Using ABINIT 10.8.3, the band gap, ionisation energy and electron affinity of 6 films with (001) faces were calculated with PBEsol. The results are tabulated below. The crystal structures had been relaxed beforehand with PBE.

| crystal | crystal structure | film | band gap (eV) | ionisation energy (eV) | electron affinity (eV) |
|---|---|---|---|---|---|
| KI(001) | rock salt | 18.0 Å | 3.805 | 5.753 | 1.9 |
| SrO(001) | rock salt | 15.6 Å | 2.569 | 3.667 | 1.1 |
| SiO2(001) | – | 8 Å, Si at the surface | 2.360 | 6.851 | 4.5 |
| MgTe(001) | – | 12 Å, Te at the surface | 0.724 | 5.091 | 4.4 |
| HfSi2O6(001) | – | 8 Å, Hf at the surface | 1.038 | 2.587 | 1.5 |
| Mg2TeSe(001) | – | 12 Å, Se at the surface | 1.028 | 4.889 | 3.9 |

Where the ionisation energy is higher, the electron affinity is usually larger too. Not all crystals follow this pattern. For KI(001), the ionisation energy is 5.753 eV and thus higher than the 5.091 eV of MgTe(001), while the electron affinity of KI(001) (1.9 eV) is smaller than that of MgTe(001) (4.4 eV).